The table below lists the density of states near the Fermi level and volume per atom of 10 crystals that contain platinum, and every value in it was calculated with HISS in the unnamed code.

```
crystal    structure  DOS within 0.2 eV of the Fermi level (states/eV per atom)  volume per atom (Å³)
Nb2PtSi2        Immm                                                      0.260                  15.0
Au2Pt           Immm                                                      0.264                  16.6
Fe2NiPt5      I4/mmm                                                      0.287                  14.4
PtMo            Pmma                                                      0.330                  14.8
Pt3Mo         I4/mmm                                                      0.464                  14.8
PtRu2           Immm                                                      0.546                  13.7
AgPt3     Cu3Au type                                                      0.633                  15.4
PtMo3          Pm-3n                                                      0.671                  15.1
CdPt3     Cu3Au type                                                      0.727                  15.8
Pd5Pt3          R-3m                                                      1.246                  14.8
```

Reading down the column, we find that the density of states near the Fermi level is highest for Pd5Pt3, at 1.246 states/eV per atom, and lowest for Nb2PtSi2, at 0.260 states/eV per atom. Sorting the table by density of states near the Fermi level leaves the values of volume per atom in no recognisable order, so the two appear unrelated in this set.